The following 17 crystals that contain magnesium are listed with their effective electron mass, effective hole mass and Debye temperature, as calculated with WC in the program SIESTA.

| crystal | electron mass (mₑ) | hole mass (mₑ) | elastic Debye temperature (K) |
|---|---|---|---|
| MgGeN2 (R-3m) | 0.380 | 0.649 | 818.00 |
| Mg8SiGe3 (Pm-3m) | 0.230 | 0.177 | 476.96 |
| CaMg2As2 (P-3m1) | 0.342 | 0.227 | 384.28 |
| MgZn2CdO4 (I-42m) | 0.170 | 0.509 | 344.47 |
| MgS (wurtzite) | 0.241 | 0.666 | 334.30 |
| MgZnS2 (P3m1) | 0.193 | 0.499 | 323.00 |
| MgCdO2 (P-4m2) | 0.201 | 0.574 | 319.80 |
| MgSiAs2 (I-42d) | 0.338 | 0.214 | 317.06 |
| MgCdSi2As4 (I-4) | 0.087 | 0.182 | 301.83 |
| CaMg2Sb2 (P-3m1) | 0.273 | 0.204 | 288.97 |
| MgZnCd2O4 (P-4m2) | 0.117 | 0.323 | 276.79 |
| MgGeAs2 (I-42d) | 0.054 | 0.110 | 274.61 |
| MgZn2CdSe4 (P-42m) | 0.110 | 0.278 | 231.05 |
| CaMg2Bi2 (P-3m1) | 0.043 | 0.101 | 221.88 |
| Mg2ZnCdSe4 (P-42m) | 0.135 | 0.345 | 218.56 |
| Mg2HgTe2Se (P3m1) | 0.090 | 0.196 | 164.43 |
| MgHgTe2 (P3m1) | 0.051 | 0.154 | 143.24 |

Of the crystals in the table, MgGeN2 has the highest Debye temperature at 818.00 K, and MgHgTe2 has the lowest, at 143.24 K. Crystals with a larger effective electron mass tend to have a higher Debye temperature as well. The trend does not hold everywhere. Compared with MgZn2CdO4, CaMg2Sb2 has a larger effective electron mass (0.273 mₑ against 0.170 mₑ), but its Debye temperature is lower (288.97 K against 344.47 K).